# Calculated bulk modulus, maximum zone-centre phonon frequency without LO shift, Young's modulus and elastic constant C33 of crystals that contain carbon

The table below lists the bulk modulus, maximum zone-centre phonon frequency without LO shift, Young's modulus and elastic constant C33 of 9 crystals that contain carbon. All values were calculated with PET-OMat-S in UPET 0.3.1.

| crystal | structure | bulk modulus (GPa) | max. phonon at Γ, no LO shift (cm⁻¹) | Young's modulus (GPa) | C33 (GPa) |
|---|---|---|---|---|---|
| Si3Ge5Sn3C | P3m1 | 61 | 519.9 | 93.4 | 134.9 |
| TiAlC2 | R-3m | 209 | 689.5 | 237.0 | 309.8 |
| Ta2WC3 | I4/mmm | 325 | 657.9 | 455.0 | 654.0 |
| Zr2NbCN2 | P3m1 | 244 | 593.8 | 350.5 | 386.3 |
| TaWMoC2 | R3m | 280 | 637.1 | 313.8 | 439.8 |
| YGa2Ni2C | I4/mmm | 121 | 714.4 | 97.3 | 231.2 |
| Cs4AgRhC4 | P-3m1 | 28 | 1759.9 | 24.2 | 181.1 |
| Zr3HfAl2C2 | P3m1 | 122 | 576.8 | 209.7 | 237.5 |
| Cr4AlSnC2 | P-6m2 | 142 | 636.1 | 175.7 | 253.8 |

Across most of the table, the crystals with a higher bulk modulus are also the ones with a higher elastic constant C33. Cs4AgRhC4 and Si3Ge5Sn3C are one counterexample. The bulk modulus of Si3Ge5Sn3C (61 GPa) is higher than that of Cs4AgRhC4 (28 GPa), but the elastic constant C33 of Si3Ge5Sn3C (134.9 GPa) is lower than that of Cs4AgRhC4 (181.1 GPa). Looking at the elastic constant C33 column, Ta2WC3 comes out on top with 654.0 GPa and Si3Ge5Sn3C at the bottom with 134.9 GPa.